# Computed mean nearest-neighbour distance, density and effective electron mass for a set of crystals that contain oxygen

The table below collects the mean nearest-neighbour distance, density and effective electron mass for 12 crystals that contain oxygen. Every value comes from an r2SCAN calculation carried out in the unnamed plane-wave code.

| crystal | structure | mean nearest-neighbour distance (Å) | density (g/cm³) | electron mass (mₑ) |
|---|---|---|---|---|
| Ac4Br3ClO4 | I4mm | 2.78 | 7.5 | 0.51 |
| KSn2BiO6 | Fm-3m | 2.19 | 7.3 | 0.29 |
| Sr2ZrHfO6 | I4/m | 2.18 | 6.5 | 0.67 |
| Ba2TiSnO6 | Pmm2 | 2.14 | 6.6 | 0.39 |
| LaLuGa2O6 | I-42m | 2.04 | 8.1 | 0.84 |
| Li2WSnO6 | P4/m | 2.00 | 6.1 | 0.44 |
| MgZn6CdO8 | Cm | 1.98 | 5.5 | 0.20 |
| K4ZrCO6 | Imm2 | 1.95 | 2.8 | 0.59 |
| Zn3Al2SnO8 | Cm | 1.92 | 5.5 | 0.30 |
| SrAl2Ge2O8 | P-3 | 1.80 | 3.6 | 0.44 |
| SiO2 | Imma | 1.60 | 1.8 | 0.63 |
| Ca2AsH3O6 | P-62m | 1.44 | 3.2 | 0.58 |

A larger mean nearest-neighbour distance mostly goes together with a higher density in this set, with some exceptions. An example that runs the other way is KSn2BiO6, whose mean nearest-neighbour distance of 2.19 Å is larger than the 2.04 Å of LaLuGa2O6, while its density, 7.3 g/cm³, is lower than the 8.1 g/cm³ found for LaLuGa2O6. The same kind of departure appears when K4ZrCO6 is compared with SrAl2Ge2O8. The mean nearest-neighbour distance of K4ZrCO6 is larger, at 1.95 Å versus 1.80 Å, while its density is lower, at 2.8 g/cm³ versus 3.6 g/cm³. Among the crystals listed, the largest mean nearest-neighbour distance belongs to Ac4Br3ClO4 (2.78 Å) and the smallest mean nearest-neighbour distance to Ca2AsH3O6 (1.44 Å). A close match in mean nearest-neighbour distance does not imply a close match in density, as the comparison of K4ZrCO6 and Zn3Al2SnO8 shows: their mean nearest-neighbour distances are 1.95 Å and 1.92 Å, their densities 2.8 g/cm³ and 5.5 g/cm³.